The table below collects the minimum direct gap, formation energy and mean nearest-neighbour distance of 12 crystals that contain gallium, all of which were calculated with PBE in CP2K.

```
crystal,structure,minimum direct gap (eV),formation energy (eV/atom),mean nearest-neighbour distance (Å)
GaInN2,I-42d,0.264,-0.18,2.039
Ga2MoO6,P4_2/mnm,0.472,-1.75,1.942
Ga3As2P,Imm2,0.476,-0.39,2.428
Al2GaSbAs2,I-4m2,0.743,-0.32,2.540
ScGaN2,I4_1/amd,1.590,-0.97,2.091
YScGaN3,Imm2,1.623,-1.16,2.217
Al3Ga4P7,R3m,1.690,-0.54,2.385
AlGa4N5,I-4m2,1.869,-0.67,1.955
Sc2GaN3,P-3m1,2.004,-1.32,2.210
LuAlGaInO6,Cm,2.020,-2.34,1.949
Lu2GaInO6,P-6m2,2.146,-2.56,2.082
LuGaO3,R32,2.832,-2.56,2.081
```

Ga2MoO6 and Ga3As2P share almost the same minimum direct gap (0.472 eV as against 0.476 eV), and yet the formation energy of Ga2MoO6, -1.75 eV/atom, stands clearly apart from the -0.39 eV/atom of Ga3As2P. The minimum direct gap and the formation energy tend to run in opposite directions here: a larger minimum direct gap usually goes together with a lower formation energy. The comparison between Al3Ga4P7 and Ga2MoO6 does not fit this picture. The minimum direct gap of Al3Ga4P7 is 1.690 eV, larger than the 0.472 eV of Ga2MoO6, but the formation energy of Al3Ga4P7 is higher, at -0.54 eV/atom compared with -1.75 eV/atom. For the 3 crystals that contain lutetium, the formation energy averages -2.49 eV/atom, whereas for the remaining crystals it averages -0.81 eV/atom.